## Surface energy and band gap of films with (001) faces that contain gallium

These are calculated values, not measured ones: surface energy and band gap for 7 films with (001) faces that contain gallium, computed with PBEsol using Quantum ESPRESSO.

| crystal | crystal structure | film | surface energy (J/m²) | band gap (eV) |
|---|---|---|---|---|
| Sc3Ga2N5(001) | C2/m | 19.7 Å | 1.91 | 1.066 |
| Ga(001) | Cmce | 9.0 Å | 0.73 | 0.000 |
| MnGa(001) | P2_13 | 7.1 Å | 1.50 | 0.000 |
| LiGaO2(001) | I4_1/amd | 4.3 Å | 1.18 | 0.906 |
| AlGaInN3(001) | P2_1 | 9.8 Å | 2.02 | 1.601 |
| GaN(001) | rock salt | 12.7 Å | 1.05 | 0.170 |
| GaP(001) | rock salt | 12.7 Å | 0.51 | 0.000 |

GaP(001) sits at the low end with a surface energy of 0.51 J/m², and AlGaInN3(001) at the high end with 2.02 J/m². There is a tendency for the band gap to be larger where the surface energy is higher.

The trend breaks for MnGa(001) and GaN(001). Although MnGa(001) has the higher surface energy of the two (1.50 J/m² and 1.05 J/m²), its band gap is smaller, at 0.000 eV against 0.170 eV. Of these crystals, 3 contain nitrogen. Their mean surface energy is 1.66 J/m², while the others have a mean of 0.98 J/m².